We calculate the Fermi velocity and elastic constant C13 of 7 crystals of four elements with r2SCAN, using the unnamed code, and collect the results in the table below.

| crystal | mean Fermi velocity (×10⁵ m/s) | C13 (GPa) |
|---|---|---|
| AgPdSnSb (P3m1) | 8.61 | 51 |
| TiNbCN (P4/mmm) | 7.75 | 132 |
| ZrHfSiB (P4/mmm) | 7.18 | 43 |
| IrRuSiGe (P4mm) | 5.56 | 183 |
| HfNbCN (P3m1) | 3.02 | 127 |
| TaAlNiRu (P4mm) | 3.01 | 199 |
| AlCuIrRu (P4mm) | 2.89 | 210 |

The elastic constant C13 ranges from 43 GPa for ZrHfSiB to 210 GPa for AlCuIrRu. Crystals with a higher Fermi velocity mostly have a lower elastic constant C13. The tendency does not hold for AgPdSnSb and ZrHfSiB. With 8.61 ×10⁵ m/s against 7.18 ×10⁵ m/s, AgPdSnSb has the higher Fermi velocity, yet its elastic constant C13 (51 GPa) is higher than that of ZrHfSiB (43 GPa).